## Tabulated band gaps for crystals of space group R3m

The band gaps of 8 crystals of space group R3m were calculated with PBE by means of VASP 6.6.1. The values are reported in the table below. The crystal structures had been relaxed beforehand with rVV10. The mean atomic mass given in the table is not a result of the calculations but follows directly from the formula.

| crystal | band gap (eV) | mean atomic mass (u) |
|---|---|---|
| WTe2 | 0.9 | 146.3 |
| ScGeSbS4 | 0.4 | 52.5 |
| ScInGeS4 | 0.3 | 51.5 |
| Zn3GeO4 | 0.2 | 41.6 |
| AlGaSbAs | 0.0 | 73.3 |
| AlGaSbN | 0.0 | 58.1 |
| Si2GeC2 | 0.0 | 30.6 |
| GePb2C2 | 0.0 | 102.2 |

The values of the band gap are scattered without apparent order when they are set against the mean atomic mass.